**Computed refractive index at 193 nm, reflectance at 589 nm and extinction coefficient at 193 nm for crystals of three elements**

We calculated the refractive index at 193 nm, reflectance at 589 nm and extinction coefficient at 193 nm of 8 crystals of three elements with LAK, using VASP, and collect the results here.

| crystal | refractive index at 193 nm | reflectance at 589 nm (%) | extinction coefficient at 193 nm |
|---|---|---|---|
| Mg4SeO3 (Pm-3m) | 2.752 | 10.44 | 0.492 |
| YCuS2 (P-4m2) | 2.195 | 24.46 | 1.413 |
| ZnSiO3 (R3c) | 2.162 | 9.17 | 0.167 |
| MgSiO3 (Cmcm) | 1.937 | 7.23 | 0.043 |
| MgGeP2 (I-42d) | 1.839 | 27.04 | 2.440 |
| W3MoO12 (I4mm) | 1.515 | 23.67 | 0.931 |
| Li2AlRh (F-43m) | 1.126 | 67.49 | 1.170 |
| NbCo2Ag (Heusler) | 1.072 | 55.71 | 1.821 |

If you sort the crystals by extinction coefficient at 193 nm, the reflectance at 589 nm mostly increases along with it, though a few crystals break the pattern. The trend does not hold for MgGeP2 and Li2AlRh. With 2.440 against 1.170, MgGeP2 has the higher extinction coefficient at 193 nm, and still its reflectance at 589 nm, at 27.04 %, is lower than that of Li2AlRh, at 67.49 %. The mean reflectance at 589 nm is 12.63 % for the 4 crystals that contain oxygen and 43.67 % for all others. The reflectance at 589 nm spans from 7.23 % for MgSiO3 to 67.49 % for Li2AlRh.